# The shear modulus, longitudinal speed of sound and maximum zone-centre phonon frequency without LO shift of crystals that contain oxygen

The table below lists the shear modulus, longitudinal speed of sound and maximum zone-centre phonon frequency without LO shift of 10 crystals that contain oxygen, which I calculated with rigid-ion Morse in LAMMPS.

```
crystal            shear modulus (GPa)  longitudinal speed of sound (km/s)  max. phonon at Γ, no LO shift (cm⁻¹)
ZrSi2SnO8 (I-4m2)                102.1                                8.59                                1055.0
SiO2 (P4_2/mnm)                  144.5                               11.09                                1038.0
Sr3ZrTiO7 (I4mm)                  71.7                                6.82                                 996.1
Zr2TiSiO8 (Cmm2)                 131.2                                9.44                                 987.0
Mg4ZrSnO8 (F-43m)                 33.0                                6.66                                 920.8
MgGeO3 (Pnma)                    125.9                                8.69                                 914.2
ZrO2 (Pca2_1)                    154.3                                9.04                                 889.8
Mg4SiGeO8 (I-4)                   33.2                                6.99                                 887.9
SnO2 (P4_2/mnm)                  116.7                                7.28                                 857.3
Mn3Co2O5 (R-3m)                   81.4                                6.53                                 636.3
```

As a rough rule, the higher the longitudinal speed of sound, the higher the shear modulus, with some exceptions. Not every pair fits. For Mg4SiGeO8 and Mn3Co2O5 the longitudinal speed of sound is 6.99 km/s and 6.53 km/s, the shear modulus 33.2 GPa and 81.4 GPa, so Mg4SiGeO8 has the lower shear modulus in spite of its higher longitudinal speed of sound. Splitting the table into the 4 crystals that contain silicon and the rest, I find mean values of longitudinal speed of sound of 9.03 km/s and 7.50 km/s. Keep in mind that some of these crystals exist only on paper, and calculations like these do not show which of them can be made.